**Calculated outward shift of the neighbours, density of states near the Fermi level, defect formation energy and maximum shift of a host atom for point defects in crystals that contain silicon**

This table collects calculated outward shift of the neighbours, density of states near the Fermi level, defect formation energy and maximum shift of a host atom for 10 point defects in crystals that contain silicon, obtained with LDA in CP2K.

```
crystal    crystal structure                                                defect  mean outward shift of neighbours (Å)  DOS within 0.4 eV of the Fermi level (states/eV per atom)  defect formation energy (eV)  max. shift of a host atom (Å)
Si5Ge5Pb2               P3m1            Ge vacancy (site 3 of 5), cell of 35 atoms                                  -0.5                                                      0.197                           3.4                           1.07
Si3Sn                  P-6m2  Si vacancy (next to 1 Si and 3 Sn), cell of 31 atoms                                  -0.3                                                      0.190                           1.3                           0.48
ZrTi3Si8                C222     Si-on-Ti antisite (site 1 of 2), cell of 24 atoms                                   0.1                                                      0.380                           4.1                           0.20
SnGeSiC                 P3m1                   Ge-on-Sn antisite, cell of 36 atoms                                  -0.1                                                      0.073                           0.2                           0.14
Zr4Co7Si6              Im-3m     Si-on-Co antisite (6-fold site), cell of 34 atoms                                   0.1                                                      0.628                           2.9                           0.08
TiNiSi2               P4/mmm                          Ni vacancy, cell of 31 atoms                                   0.0                                                      0.460                           1.0                           0.31
Si2GeC                  P3m1                    Si-on-C antisite, cell of 36 atoms                                   0.3                                                      0.207                          -0.7                           0.34
NaAlSi                P4/nmm                   Al-on-Na antisite, cell of 24 atoms                                   0.0                                                      0.204                           1.3                           0.09
Si4Ge3Sn                P3m1            Si vacancy (site 4 of 4), cell of 31 atoms                                  -0.1                                                      0.165                           2.5                           0.41
CoNi3Si8               Pm-3m                   Si-on-Ni antisite, cell of 24 atoms                                   0.1                                                      0.266                           3.4                           0.08
```

The outward shift of the neighbours and the density of states near the Fermi level tend to rise together: a larger outward shift of the neighbours usually goes with a higher density of states near the Fermi level. An exception is the Si-on-C antisite in Si2GeC, whose outward shift of the neighbours of 0.3 Å is larger than that of the Ni vacancy in TiNiSi2 (0.0 Å), while its density of states near the Fermi level, 0.207 states/eV per atom, is lower than that of the Ni vacancy in TiNiSi2, 0.460 states/eV per atom. The outward shift of the neighbours ranges from -0.5 Å for the Ge vacancy in Si5Ge5Pb2 to 0.3 Å for the Si-on-C antisite in Si2GeC. Only neutral defects are considered, and each energy assumes that atoms are exchanged with the pure elements.